### Crystals of space group R3m: maximum zone-centre phonon frequency without LO shift, formation energy and volume per atom

Using SevenNet and SevenNet-0, I worked out the maximum zone-centre phonon frequency without LO shift, formation energy and volume per atom of 15 crystals of space group R3m. The results are gathered in the table. No calculation lies behind the mean atomic mass. The formula fixes it.

```json
[
  {"crystal": "In7As6P", "max. phonon at Γ, no LO shift (cm⁻¹)": 291.89, "formation energy (eV/atom)": -0.224, "volume per atom (Å³)": 29.114, "mean atomic mass (u)": 91.7},
  {"crystal": "SrZr2PbO6", "max. phonon at Γ, no LO shift (cm⁻¹)": 788.42, "formation energy (eV/atom)": -2.846, "volume per atom (Å³)": 15.084, "mean atomic mass (u)": 57.3},
  {"crystal": "Si4GeSnC4", "max. phonon at Γ, no LO shift (cm⁻¹)": 821.08, "formation energy (eV/atom)": 0.210, "volume per atom (Å³)": 13.389, "mean atomic mass (u)": 35.2},
  {"crystal": "TiRuCN", "max. phonon at Γ, no LO shift (cm⁻¹)": 525.63, "formation energy (eV/atom)": -0.508, "volume per atom (Å³)": 10.358, "mean atomic mass (u)": 43.7},
  {"crystal": "HgRuP2", "max. phonon at Γ, no LO shift (cm⁻¹)": 383.65, "formation energy (eV/atom)": 0.005, "volume per atom (Å³)": 21.240, "mean atomic mass (u)": 90.9},
  {"crystal": "Al5As3P2", "max. phonon at Γ, no LO shift (cm⁻¹)": 405.81, "formation energy (eV/atom)": -0.553, "volume per atom (Å³)": 22.379, "mean atomic mass (u)": 42.2},
  {"crystal": "BaSrZr2O6", "max. phonon at Γ, no LO shift (cm⁻¹)": 798.99, "formation energy (eV/atom)": -3.245, "volume per atom (Å³)": 15.151, "mean atomic mass (u)": 50.3},
  {"crystal": "MnZnS2", "max. phonon at Γ, no LO shift (cm⁻¹)": 298.77, "formation energy (eV/atom)": -0.685, "volume per atom (Å³)": 21.145, "mean atomic mass (u)": 46.1},
  {"crystal": "ZnBe2Cd2Te5", "max. phonon at Γ, no LO shift (cm⁻¹)": 429.39, "formation energy (eV/atom)": -0.387, "volume per atom (Å³)": 29.066, "mean atomic mass (u)": 94.6},
  {"crystal": "AlInCdO4", "max. phonon at Γ, no LO shift (cm⁻¹)": 614.96, "formation energy (eV/atom)": -1.906, "volume per atom (Å³)": 12.736, "mean atomic mass (u)": 45.5},
  {"crystal": "Y2AlGa2N5", "max. phonon at Γ, no LO shift (cm⁻¹)": 616.05, "formation energy (eV/atom)": -0.809, "volume per atom (Å³)": 11.470, "mean atomic mass (u)": 41.4},
  {"crystal": "CdSn4Te4S", "max. phonon at Γ, no LO shift (cm⁻¹)": 175.95, "formation energy (eV/atom)": -0.331, "volume per atom (Å³)": 30.100, "mean atomic mass (u)": 113.0},
  {"crystal": "CuSbSe2", "max. phonon at Γ, no LO shift (cm⁻¹)": 189.39, "formation energy (eV/atom)": -0.122, "volume per atom (Å³)": 27.075, "mean atomic mass (u)": 85.8},
  {"crystal": "Ga5SbAs4", "max. phonon at Γ, no LO shift (cm⁻¹)": 217.03, "formation energy (eV/atom)": -0.291, "volume per atom (Å³)": 24.901, "mean atomic mass (u)": 77.0},
  {"crystal": "AlAuAsCl", "max. phonon at Γ, no LO shift (cm⁻¹)": 370.21, "formation energy (eV/atom)": -0.415, "volume per atom (Å³)": 24.787, "mean atomic mass (u)": 83.6}
]
```

The largest volume per atom in the table belongs to CdSn4Te4S, at 30.100 Å³, and the smallest to TiRuCN, at 10.358 Å³. The mean atomic mass and the volume per atom largely move in step: the higher the one, the larger the other, as a rule. SrZr2PbO6 and Al5As3P2 break the pattern. With 57.3 u, SrZr2PbO6 has the higher mean atomic mass (against 42.2 u for Al5As3P2), while its volume per atom of 15.084 Å³ is smaller than the 22.379 Å³ of Al5As3P2. Nearly equal mean atomic masses need not mean similar volumes per atom. Al5As3P2 has 42.2 u and 22.379 Å³, Y2AlGa2N5 has 41.4 u and 11.470 Å³.